Results for point defects in crystals that contain germanium: maximum gap near the Fermi level and maximum atomic spin moment

Runs in CP2K with PBE gave the maximum gap near the Fermi level and maximum atomic spin moment of the 6 point defects in crystals that contain germanium listed in the table. The crystal structures had been relaxed with PBEsol before these calculations.

```
crystal     crystal structure                                                                                defect  max. gap near the Fermi level (eV)  max. spin moment of an atom (μB)
Si5GeN8                    Pm                                                                               12.5% C                                 2.5                             0.758
SiGeN2O                  P2_1                                                                                 25% S                                 1.0                             0.597
GeO2                     Pbcn                                                            Ag-doped, cell of 24 atoms                                 0.8                             0.328
Ge2Se3S                    C2                                                             V-doped, cell of 36 atoms                                 0.7                             1.100
Ti2Pt2SiGe              P-4m2  Ti vacancy (site 1 of 2), −0.75% biaxial strain in the (001) plane, cell of 47 atoms                                 0.3                             0.134
MnGeP2Se6                   –                                             Se-on-P antisite, sheet, cell of 30 atoms                                 0.3                             4.300
```

In this table, knowing the maximum atomic spin moment of a crystal said little about its maximum gap near the Fermi level.